Results for crystals of three elements: volume per atom and band gap

The volume per atom and band gap shown here for 10 crystals of three elements come from PBE+D3(BJ) calculations run in the unnamed plane-wave code. Unlike the other columns, the mean atomic mass is simply worked out from each formula.

```
crystal,structure,mean atomic mass (u),volume per atom (Å³),band gap (eV)
Cr2AlC,P6_3/mmc,35.7,10.8,0.0
HCO2,Pbca,11.3,9.8,3.2
BaTiO3,Amm2,46.6,13.0,2.2
Hg3Se2S,P2,132.0,22.6,0.0
Na3HSe,Pm-3m,29.8,17.5,3.1
CsV3Sb5,P6/mmm,99.4,26.0,0.0
GeSb2Te4,I-4m2,118.1,30.8,0.0
Sr2Si4Bi,P4/mmm,70.9,26.8,0.0
KTaO3,cubic perovskite,53.6,12.8,2.2
Sn8TeSe7,Pm,101.9,28.8,1.0
```

On the whole, a higher mean atomic mass goes along with a larger volume per atom in this table. Hg3Se2S doesn't follow this tendency: its mean atomic mass is higher than that of Sr2Si4Bi (132.0 u against 70.9 u), yet its volume per atom is smaller (22.6 Å³ against 26.8 Å³).